### Computed mean nearest-neighbour distance, formation energy and minimum direct gap for a set of crystals that contain hafnium

We calculated the mean nearest-neighbour distance, formation energy and minimum direct gap of 14 crystals that contain hafnium with SCAN, using VASP 6.6.1, and collect the results in the table below. The mean atomic mass is included for reference and is fixed by the formula, independent of the calculations.

| crystal | mean nearest-neighbour distance (Å) | formation energy (eV/atom) | minimum direct gap (eV) | mean atomic mass (u) |
|---|---|---|---|---|
| HfGeO4 (Cmmm) | 1.93 | -2.81 | 2.20 | 52.5 |
| Ba2HfTiO6 (P4/mmm) | 2.17 | -3.62 | 2.34 | 59.7 |
| Ca2HfTiO6 (P4/mmm) | 2.11 | -3.51 | 2.42 | 40.3 |
| HfSiO4 (Cmmm) | 1.84 | -3.25 | 2.43 | 45.1 |
| ZrHfPb2O6 (Fm-3m) | 2.22 | -2.77 | 2.74 | 78.0 |
| HfTiO4 (P-4m2) | 1.97 | -3.55 | 2.84 | 48.4 |
| BaSrHfPbO6 (F-43m) | 2.24 | -2.81 | 2.92 | 70.7 |
| BaSrHfTiO6 (F-43m) | 2.16 | -3.63 | 2.93 | 54.7 |
| HfAl2PbO6 (P4/mmm) | 1.97 | -2.82 | 3.41 | 53.6 |
| BaHfN2O8 (P-3m1) | 1.54 | -1.44 | 3.70 | 39.3 |
| Ba2ZrHfO6 (Fm-3m) | 2.25 | -3.73 | 3.89 | 64.0 |
| Sr2ZrHfO6 (Fm-3m) | 2.22 | -3.68 | 4.05 | 54.1 |
| SrCaHf2O6 (Fm-3m) | 2.21 | -3.67 | 4.26 | 58.1 |
| BaHfAs2O8 (P-3m1) | 1.81 | -2.45 | 4.55 | 49.5 |

The formation energy does not follow the minimum direct gap in any clear way across the table. The minimum direct gap ranges from 2.20 eV for HfGeO4 to 4.55 eV for BaHfAs2O8.

Whether all of these crystals can actually be made is not something these calculations can show, and some are known only on paper.